The table lists the band gap and effective electron mass of 15 crystals of three elements, calculated with PBE in CP2K. Before these calculations, the crystal structures were relaxed with r2SCAN. The calculations do not produce the mean atomic mass. It follows from the formula.

<table>
<tr><th>crystal</th><th>band gap (eV)</th><th>electron mass (mₑ)</th><th>mean atomic mass (u)</th></tr>
<tr><td>MgZn2Te3 (Imm2)</td><td>1.5</td><td>0.1</td><td>89.64</td></tr>
<tr><td>Pb2OF2 (Cmmm)</td><td>1.3</td><td>0.2</td><td>93.68</td></tr>
<tr><td>Al6As5P (Pm)</td><td>1.4</td><td>0.3</td><td>47.29</td></tr>
<tr><td>HfSiC2 (P6_3mc)</td><td>1.1</td><td>0.3</td><td>57.65</td></tr>
<tr><td>LuAl3O6 (R3)</td><td>5.1</td><td>0.4</td><td>35.19</td></tr>
<tr><td>NaZnF3 (Pnma)</td><td>3.9</td><td>0.5</td><td>29.07</td></tr>
<tr><td>Rb3NaH4 (C2)</td><td>2.9</td><td>0.5</td><td>35.43</td></tr>
<tr><td>SnSiO4 (Fmmm)</td><td>2.4</td><td>0.5</td><td>35.13</td></tr>
<tr><td>Zr3HfS8 (P1)</td><td>0.8</td><td>0.7</td><td>59.05</td></tr>
<tr><td>YAlO3 (Cm)</td><td>2.2</td><td>0.7</td><td>32.78</td></tr>
<tr><td>CrAsO4 (Cmcm)</td><td>0.7</td><td>0.8</td><td>31.82</td></tr>
<tr><td>Sc3InN4 (Pmm2)</td><td>1.4</td><td>0.8</td><td>38.21</td></tr>
<tr><td>CrPO4 (Cmcm)</td><td>1.0</td><td>1.1</td><td>24.49</td></tr>
<tr><td>LiNbO2 (P6_3/mmc)</td><td>1.7</td><td>1.7</td><td>32.96</td></tr>
<tr><td>LuNbO4 (P2/c)</td><td>3.4</td><td>2.3</td><td>55.31</td></tr>
</table>

The data give no clear link between the mean atomic mass and the band gap. The band gap ranges from 0.7 eV for CrAsO4 to 5.1 eV for LuAl3O6.